Crystals of space group R3m: computed mean nearest-neighbour distance, formation energy and density

Using SevenNet 0.13.0 at the SevenNet-l3i5 level, we obtain the mean nearest-neighbour distance, formation energy and density of 12 crystals of space group R3m, listed in the table. We take the mean atomic mass directly from the formula, not from the calculations.

```
crystal      mean nearest-neighbour distance (Å)  formation energy (eV/atom)  mean atomic mass (u)  density (g/cm³)
Si3SnO8                                     1.64                       -2.33                    28             2.32
HfSi3O8                                     1.64                       -2.87                    33             2.70
SrCa3Al6O13                                 1.89                       -3.04                    25             2.68
Si7GeC8                                     1.90                       -0.18                    23             3.54
ZnCuO2                                      1.98                       -0.87                    40             5.50
ZnSnN2                                      2.07                        0.10                    53             6.24
Al3In2As3P2                                 2.48                       -0.40                    60             4.01
AlInAsP                                     2.49                       -0.37                    62             4.16
AlCoAg                                      2.54                        0.06                    65             7.18
AlGaIn2Sb4                                  2.75                       -0.12                   102             5.05
Ag3Au3Sn2                                   2.90                       -0.04                   144            12.09
Cs2ZrI3Br3                                  3.06                       -1.58                   109             4.11
```

Crystals with a higher formation energy mostly have a higher density as well. A comparison of Si7GeC8 and ZnCuO2 runs against this tendency. Si7GeC8 has the higher formation energy of the two (-0.18 eV/atom against -0.87 eV/atom), while its density (3.54 g/cm³) is lower than that of ZnCuO2 (5.50 g/cm³). The mean formation energy is -2.28 eV/atom among the 4 crystals that contain oxygen and -0.32 eV/atom among the others.